Films with (110) faces: computed surface energy, density of states near the Fermi level and work function

The table below gives the surface energy, density of states near the Fermi level and work function of 13 films with (110) faces, all calculated with PBE in VASP.

| crystal | crystal structure | film | surface energy (J/m²) | DOS within 0.2 eV of the Fermi level (states/eV per atom) | work function (eV) |
|---|---|---|---|---|---|
| Ca2LiMg(110) | Heusler | 5.6 Å | 0.50 | 1.16 | 2.845 |
| CoRuSi2(110) | P4/mmm | 6.2 Å | 1.16 | 0.43 | 4.858 |
| HfTi3(110) | P4/mmm | 4.2 Å | 1.38 | 1.43 | 3.962 |
| CuPt3(110) | Pmmm | 9.0 Å | 1.39 | 1.30 | 5.496 |
| TiMo4(110) | I4/m | 5.0 Å | 3.09 | 0.97 | 3.868 |
| IrRu(110) | P4/mmm | 9.6 Å | 3.09 | 1.33 | 5.218 |
| TiC(110) | rock salt | 10.7 Å | 3.58 | 0.35 | 4.039 |
| YInAg(110) | I4mm | 12.4 Å | 0.66 | 0.70 | 3.508 |
| Al2NiRu(110) | P4/mmm | 8.5 Å | 1.92 | 0.54 | 4.796 |
| Ni2Si(110) | antifluorite | 13.2 Å | 1.55 | 0.58 | 4.851 |
| InSe(110) | rock salt | 4.2 Å | 0.24 | 0.51 | 4.940 |
| WMoSi4(110) | C2/m | 6.0 Å | 2.21 | 0.63 | 4.933 |
| Hf5CN4(110) | I4/m | 15.3 Å | 2.06 | 0.32 | 2.595 |

For this set, the density of states near the Fermi level and the work function appear unrelated. The density of states near the Fermi level ranges from 0.32 states/eV per atom for Hf5CN4(110) to 1.43 states/eV per atom for HfTi3(110).